# Calculated elastic constant C44 and Poisson's ratio for crystals of four elements

Each row is one of 6 crystals of four elements. The columns give elastic constant C44 and Poisson's ratio. Every value was calculated with PET-OMAD-S, using UPET.

| crystal | structure | C44 (GPa) | Poisson's ratio |
|---|---|---|---|
| Sc2AlGaSe6 | R3 | 26.6 | 0.33 |
| LaYRu6B4 | P6/mmm | 96.8 | 0.33 |
| CdHg5Te3S3 | P3m1 | 11.3 | 0.37 |
| Ga3In2As2P3 | R3m | 28.9 | 0.28 |
| InAg3Au3Sn | P-6m2 | 24.9 | 0.41 |
| Ba2NbAlO6 | Fm-3m | 119.4 | 0.25 |

At the top of the elastic constant C44 range is Ba2NbAlO6, with 119.4 GPa. At the bottom is CdHg5Te3S3, with 11.3 GPa. The trend is negative. A higher elastic constant C44 usually comes with a lower Poisson's ratio. The trend fails for LaYRu6B4 and Ga3In2As2P3. By elastic constant C44, LaYRu6B4 is ahead: 96.8 GPa against 28.9 GPa. By Poisson's ratio, the result is higher for LaYRu6B4: 0.33 against 0.28.

These are calculated crystals. Some have not been made and exist only on paper. The calculations do not show which can be.